Crystals of space group Pnma that contain silicon: band gap on the k-point mesh, net spin moment per atom and formation energy

The table lists the band gap on the k-point mesh, net spin moment per atom and formation energy of 12 crystals of space group Pnma that contain silicon, calculated with PBE+U in VASP. Gaps under 0.1 eV are given as zero. Unlike the other columns, the mean atomic mass needs no calculation beyond the formula.

| crystal | gap on the k-point mesh (eV) | mean atomic mass (u) | net moment per atom (μB) | formation energy (eV/atom) |
|---|---|---|---|---|
| MgMnSiO4 | 3.20 | 24.5 | 0.0 | -2.919 |
| BaFeSiO4 | 3.00 | 40.8 | 0.0 | -2.846 |
| NaMnSiO4 | 0.37 | 24.3 | 0.6 | -2.560 |
| MnSiPbO4 | 2.96 | 50.6 | 0.0 | -2.430 |
| MnNiSiO4 | 2.83 | 29.4 | 0.0 | -2.330 |
| RbCoSiO4 | 1.32 | 33.8 | 0.0 | -2.318 |
| FeNiSiO4 | 3.01 | 29.5 | 0.0 | -2.228 |
| GdPt2Si | 0.00 | 143.9 | 1.8 | -1.111 |
| Gd3RhSiGe | 0.00 | 112.6 | 3.6 | -0.820 |
| EuPd2Si | 0.00 | 98.2 | 1.8 | -0.749 |
| EuNi4Si2 | 0.00 | 63.3 | 1.0 | -0.415 |
| EuRuSi | 0.00 | 93.7 | 2.4 | -0.406 |

Mean band gap on the k-point mesh: 2.38 eV for the 7 crystals that contain oxygen, 0.00 eV for the rest. Crystals with a larger band gap on the k-point mesh mostly have a smaller net spin moment per atom.